Below are volume per atom and density for 7 crystals with the antifluorite structure. The values come from WC calculations run in ABINIT 10.8.3. The formula alone gives the mean atomic mass. It is not an output of the calculations.

| crystal | volume per atom (Å³) | density (g/cm³) | mean atomic mass (u) |
|---|---|---|---|
| K2Te | 44.6 | 2.55 | 69 |
| Rb2Se | 42.5 | 3.26 | 83 |
| Rb2Te | 50.7 | 3.26 | 100 |
| Li2Te | 22.5 | 3.48 | 47 |
| Rb2O | 25.0 | 4.15 | 62 |
| Al2Pt | 17.2 | 8.02 | 83 |
| Al2Ir | 16.8 | 8.13 | 82 |

Rb2Te has the largest volume per atom in the table, 50.7 Å³. Al2Ir has the smallest, 16.8 Å³. Mostly, the volume per atom is smaller in crystals whose density is higher. Against the trend, Rb2Te has a higher density than K2Te, 3.26 g/cm³ against 2.55 g/cm³, and a volume per atom that is larger, 50.7 Å³ against 44.6 Å³. Mean atomic mass decides it. For Rb2Te it is 100 u, for K2Te only 69 u. Because density is mean atomic mass over volume per atom, Rb2Te ends up denser than K2Te in spite of its larger volume per atom.